This table contains the substitution energy and distance to the site's neighbours of 12 gallium-doped crystals. All values were obtained from calculations with SevenNet-l3i5 in SevenNet 0.13.0.

```
crystal      crystal structure                             defect  substitution energy (eV)  mean distance to neighbours (Å)
Si3Sn3N8                   P-6         Ga-doped, cell of 28 atoms                      2.39                             1.94
Ag2GeS3                 Cmc2_1         Ga-doped, cell of 36 atoms                     −0.60                             2.32
TaSi5C6                   P3m1         Ga-doped, cell of 48 atoms                      1.63                             2.03
Sc3Ta3Al2N2               Amm2         Ga-doped, cell of 30 atoms                     −0.35                             3.00
Hf2SiSnO8                I-4m2         Ga-doped, cell of 48 atoms                     −0.41                             1.83
Si7Sn                    I-42m         Ga-doped, cell of 32 atoms                     −0.52                             2.46
Al2Ni12BiSb               Fmm2         Ga-doped, cell of 32 atoms                      0.51                             2.58
Co3NiB2                   Cmmm         Ga-doped, cell of 36 atoms                     −0.10                             2.53
WSe2                         –  Ga-doped, sheet, cell of 36 atoms                      1.39                             2.59
BeCo                 CsCl type         Ga-doped, cell of 32 atoms                      0.58                             2.34
Ba2SrTi3O9                P4mm         Ga-doped, cell of 30 atoms                      5.57                             2.02
PdPt3Si2Ge2                 Pm         Ga-doped, cell of 32 atoms                     −0.04                             2.70
```

The distance to the site's neighbours does not appear to follow the substitution energy in any consistent way across this set of crystals. The substitution energy ranges from −0.60 eV for Ga-doped Ag2GeS3 to 5.57 eV for Ga-doped Ba2SrTi3O9.

Energies are reported for neutral defects, the atoms being exchanged with the pure elements.